Calculations with PBE in Quantum ESPRESSO supply the elastic constant C12 and effective electron mass of the 11 crystals of four elements shown below.

\begin{tabular}{lrrr}
\hline
crystal & structure & C12 (GPa) & electron mass (mₑ) \\
\hline
BaIn2SbP & P6\_3mc & 21.88 & 0.290 \\
MgZn2CdTe4 & P3m1 & 28.46 & 0.093 \\
LaZnPO & P4/nmm & 38.08 & 0.254 \\
BeCdSi2P4 & I-4 & 55.49 & 0.354 \\
RbScCdN2 & P-4m2 & 56.06 & 0.255 \\
Na2TaNbO6 & Fm-3m & 72.37 & 0.415 \\
Sc2AlGaN4 & R3m & 118.18 & 0.393 \\
ScAl2InN4 & I-4 & 129.32 & 0.300 \\
YAlInN3 & P3m1 & 135.70 & 0.434 \\
ScGaIn2O6 & P-6m2 & 140.66 & 0.234 \\
Zn4SiSnO8 & F-43m & 145.95 & 0.231 \\
\hline
\end{tabular}

For the crystals listed, knowledge of the effective electron mass gives little indication of the elastic constant C12. A mean elastic constant C12 of 38.48 GPa is found for the 3 crystals that contain phosphorus, and one of 103.34 GPa for all other crystals in the table.